The table collects PBEsol results from VASP for the distance to the site's neighbours and change in volume per atom of 9 point defects in crystals that contain nitrogen.

| crystal | crystal structure | defect | mean distance to neighbours (Å) | change in volume (%) |
|---|---|---|---|---|
| B4PN3 | Cm | O-doped, cell of 40 atoms | 1.504 | -0.9 |
| Si5SnN8 | Pm | 4.17% O | 1.695 | 1.2 |
| Si3N4 | P6_3/m | 8.33% Al | 1.833 | 1.6 |
| Al4PN3 | Pm | O-doped, cell of 32 atoms | 1.981 | 0.6 |
| ZrTi3Cr2N6 | P2/m | 16.7% C | 2.102 | 0.8 |
| GaIn5N6 | P31m | Mg-doped, cell of 36 atoms | 2.122 | -0.9 |
| YScAl2N4 | R-3m | C-doped, cell of 32 atoms | 2.235 | 0.8 |
| YSc2N3 | Immm | O-doped, cell of 30 atoms | 2.340 | -0.5 |
| Hf3CN2 | P6_322 | 25% Se | 2.517 | 10.3 |

Knowing the change in volume per atom of a crystal here says little about its distance to the site's neighbours.